**Work function and mean nearest-neighbour distance of films that contain tungsten**

The table below has 10 films that contain tungsten in it. The columns are work function and mean nearest-neighbour distance. None of it is measured. It all comes from r2SCAN runs in the unnamed code.

<table>
<tr><th>crystal</th><th>crystal structure</th><th>film</th><th>work function (eV)</th><th>mean nearest-neighbour distance (Å)</th></tr>
<tr><td>WN2(11-20)</td><td>P-6m2</td><td>5.8 Å</td><td>3.771</td><td>1.58</td></tr>
<tr><td>TiWO4(100)</td><td>Pmma</td><td>3.9 Å</td><td>4.418</td><td>1.85</td></tr>
<tr><td>Nb3W2Si5C10(11-20)</td><td>–</td><td>8 Å, W at the surface</td><td>4.574</td><td>1.90</td></tr>
<tr><td>WMoN2(11-20)</td><td>P3m1</td><td>4.4 Å</td><td>3.592</td><td>1.96</td></tr>
<tr><td>ScWO4(010)</td><td>Cmmm</td><td>6.9 Å</td><td>4.462</td><td>1.97</td></tr>
<tr><td>WC(11-20)</td><td>wurtzite</td><td>9.4 Å</td><td>4.542</td><td>1.98</td></tr>
<tr><td>WP2(010)</td><td>Cmc2_1</td><td>16.7 Å</td><td>4.956</td><td>2.27</td></tr>
<tr><td>CoRe2W(10-10)</td><td>–</td><td>9 Å, W at the surface</td><td>4.480</td><td>2.59</td></tr>
<tr><td>TaW(100)</td><td>Cmmm</td><td>11.1 Å</td><td>3.997</td><td>2.70</td></tr>
<tr><td>Ta4W(100)</td><td>I4/m</td><td>7.3 Å</td><td>4.041</td><td>2.71</td></tr>
</table>

Which crystal has the largest work function? That's WP2(010), at 4.956 eV. The smallest belongs to WMoN2(11-20), at 3.592 eV. The mean nearest-neighbour distance doesn't tell you much about the work function here. They aren't related in any clear way. Here's a pair worth a look. Mean nearest-neighbour distance: 1.96 Å for WMoN2(11-20), 1.97 Å for ScWO4(010). Close. Work function: 3.592 eV and 4.462 eV. Not close.